**Crystals of space group Cm: calculated band gap, formation energy and density**

Using PBEsol within the unnamed code, we calculated the band gap, formation energy and density of 9 crystals of space group Cm. The results are collected in the table.

```
crystal     band gap (eV)  formation energy (eV/atom)  density (g/cm³)
Hf2NbVN4              0.0                       -1.53            10.86
ZrTiN2                0.0                       -1.88             6.55
ThZrTiO6              3.3                       -3.49             6.34
In6Bi2Sb3P            0.0                       -0.02             6.12
K2TaNbO6              2.1                       -2.67             5.84
AlGaInSb3             0.3                       -0.10             5.21
MgAlGaO4              3.1                       -2.61             4.45
Mg2Al3GaO8            3.9                       -2.78             4.01
Li3AlGa2O6            1.2                       -2.09             3.71
```

For the 5 entries that contain oxygen, the mean band gap amounts to 2.7 eV, as against 0.1 eV for the rest. With some exceptions, the crystals with a larger band gap show a lower formation energy. This tendency is not without exceptions. Although AlGaInSb3 has the larger band gap (0.3 eV against 0.0 eV for ZrTiN2), its formation energy of -0.10 eV/atom is higher than that of ZrTiN2, -1.88 eV/atom.

Calculations of this kind do not establish whether all of these crystals can be synthesised, and some of them exist only as hypothetical structures.